## Point defects in crystals that contain molybdenum, computed outward shift of the neighbours, defect formation energy and maximum shift of a host atom

The table below lists the outward shift of the neighbours, defect formation energy and maximum shift of a host atom of 10 point defects in crystals that contain molybdenum, calculated with PET-OMAD-S in UPET 0.3.1.

| crystal | crystal structure | defect | mean outward shift of neighbours (Å) | defect formation energy (eV) | max. shift of a host atom (Å) |
|---|---|---|---|---|---|
| MoSeO | P2_13 | Se vacancy, cell of 23 atoms | 0.17 | 1.44 | 0.601 |
| ReMoTe2S2 | Imm2 | S-on-Mo antisite, cell of 24 atoms | -0.12 | 3.16 | 0.224 |
| TiMo3CN3 | P3m1 | Mo vacancy (site 3 of 3), cell of 31 atoms | 0.01 | 2.39 | 0.087 |
| Mo3B2 | P4/mbm | Mo vacancy (6-fold site), cell of 29 atoms | -0.04 | 2.80 | 0.067 |
| Al2Mo | P4/mmm | Al vacancy, +0.75% biaxial strain in the (001) plane, cell of 47 atoms | -0.01 | 3.62 | 0.056 |
| AlMo3 | Pm-3n | Al vacancy, cell of 31 atoms | -0.03 | 3.16 | 0.032 |
| W4Mo3 | I4/mmm | W vacancy (next to 8 Mo), cell of 34 atoms | -0.03 | 3.20 | 0.027 |
| TiMoN2 | Pmm2 | Mo-on-Ti antisite, cell of 32 atoms | 0.00 | 2.40 | 0.023 |
| TaMo2N3 | Pmm2 | Mo-on-Ta antisite, cell of 24 atoms | 0.00 | 1.70 | 0.014 |
| W2MoC3 | P-6m2 | Mo-on-W antisite, cell of 24 atoms | 0.00 | 0.00 | 0.006 |

Crystals with a larger outward shift of the neighbours tend to have a lower defect formation energy. Comparing the Al vacancy in Al2Mo with the Mo vacancy in Mo3B2 gives a counterexample. The outward shift of the neighbours is larger for the Al vacancy in Al2Mo (-0.01 Å against -0.04 Å), while the defect formation energy is higher (3.62 eV against 2.80 eV). The Al vacancy in Al2Mo shows the highest defect formation energy, 3.62 eV, whereas the Mo-on-W antisite in W2MoC3 shows the lowest, 0.00 eV.

The defect energies are for neutral defects, with atoms exchanged against the pure elements.